Formation energy and Young's modulus for a set of crystals that contain magnesium

The formation energy and Young's modulus of 10 crystals that contain magnesium were obtained from PBEsol calculations run in the unnamed code, and the results are tabulated here.

| crystal | formation energy (eV/atom) | Young's modulus (GPa) |
|---|---|---|
| MgNi2Sn (Heusler) | −0.296 | 140.37 |
| Mg2Ge (antifluorite) | −0.285 | 103.04 |
| MgCd2HgTe4 (I-4) | −0.428 | 35.94 |
| MgZn4O5 (I-4) | −1.700 | 110.68 |
| Y3MgN (Pm-3m) | −0.786 | 125.16 |
| MgGeS3 (R-3) | −0.701 | 88.20 |
| YMgGe (P6_3/mmc) | −0.580 | 114.03 |
| Mg2GeO4 (P-3m1) | −2.339 | 158.85 |
| MgTe (NiAs type) | −0.844 | 60.46 |
| MgCdSe2 (P3m1) | −0.890 | 39.68 |

Within this table, no clear connection was found between the Young's modulus of a crystal and its formation energy. The highest formation energy in the table, −0.285 eV/atom, was found for Mg2Ge. The lowest, −2.339 eV/atom, was found for Mg2GeO4.